A computational survey of density and formation energy in crystals of space group Imm2

Here I report calculated density and formation energy for 9 crystals of space group Imm2. All values come from SevenNet-0 calculations carried out in SevenNet.

```
crystal     density (g/cm³)  formation energy (eV/atom)
Zn3CdO4                5.96                     -1.2572
La2GaPd2As             7.57                     -1.0460
ScAu7Pt               16.68                     -0.3343
LaScAl2O6              5.28                     -3.2547
Al4BSbAs4              4.03                     -0.2607
Ga3PN2                 5.00                     -0.1824
KScCuO3                4.29                     -1.7863
La2GaNi2As             7.02                     -0.8097
GaIn2As3               5.25                     -0.2610
```

I find the highest density for ScAu7Pt and the lowest for Al4BSbAs4, at 16.68 g/cm³ and 4.03 g/cm³ respectively. The formation energy does not follow the density in any clear way here. Although the density of LaScAl2O6 (5.28 g/cm³) is close to that of GaIn2As3 (5.25 g/cm³), their formation energies differ markedly, at -3.2547 eV/atom and -0.2610 eV/atom.